What this table holds is the volume per atom, density and band gap of 19 crystals of space group I-42m that contain sulfur. None of it is measured: every value comes from r2SCAN calculations run in VASP 6.6.1.

```
crystal,volume per atom (Å³),density (g/cm³),band gap (eV)
BeAg2GeS4,19.73,4.48,1.1
Cu2ZnSnS4,19.80,4.61,0.4
Cu2HgGeS4,19.90,5.51,0.3
LiCu2SbS4,20.08,3.97,0.4
TiCu2HgS4,20.20,5.18,0.5
Li2GePbS4,20.88,4.19,2.6
HfCdCu2S4,21.06,5.38,1.5
BeAg2SnS4,21.12,4.64,0.8
BeAg2PbS4,21.83,5.33,0.0
Mg2AlAgS4,21.88,2.96,2.9
Mg2InCuS4,21.88,3.37,1.6
Cu2HgSbS4,22.00,5.45,0.0
Mg2GaAgS4,22.04,3.34,2.6
ZnAg2SnS4,22.88,4.79,0.7
Mg2InAgS4,23.53,3.52,2.2
AlAgHg2S4,23.56,5.85,0.9
ZnAg2PbS4,23.63,5.42,0.0
ZnIn2S4,24.27,4.14,2.0
Na3AsS4,26.70,2.12,2.7
```

- AlAgHg2S4 comes out with the highest density in the table, 5.85 g/cm³, while Na3AsS4 has the lowest, 2.12 g/cm³.
- If you sort by band gap, the densities tend to drop as you go, so a larger band gap mostly goes with a lower density.
- An exception is HfCdCu2S4: its band gap is larger than that of LiCu2SbS4 (1.5 eV against 0.4 eV), yet its density is higher (5.38 g/cm³ against 3.97 g/cm³).
- The series BeAg2GeS4 4.48 g/cm³, BeAg2SnS4 4.64 g/cm³, BeAg2PbS4 5.33 g/cm³ swaps a single element for the next one down its group, and the density goes up each time.

Calculations like these can't show whether every one of these crystals can be made, and some are known only on paper.